Maximum atomic spin moment and band gap on the k-point mesh of crystals of space group C2/m that contain oxygen

For 8 crystals of space group C2/m that contain oxygen I computed maximum atomic spin moment and band gap on the k-point mesh at the r2SCAN level in VASP 6.6.1. The table gives the values. The geometries had been relaxed with PBE+U before I ran these calculations. Zero stands for any gap under 0.1 eV.

```
crystal,max. spin moment of an atom (μB),gap on the k-point mesh (eV)
Cs2V6O13,1.0,0.45
K2V6O13,1.2,0.36
Rb2V6O13,1.2,0.36
K2V9O19,1.4,0.00
LiV7O12,1.9,0.00
LiCr4TlO9,2.7,0.00
Cr2SeO5,3.7,0.10
NaFeSe2O8,4.2,1.46
```

No clear connection between the maximum atomic spin moment and the band gap on the k-point mesh shows up in these results.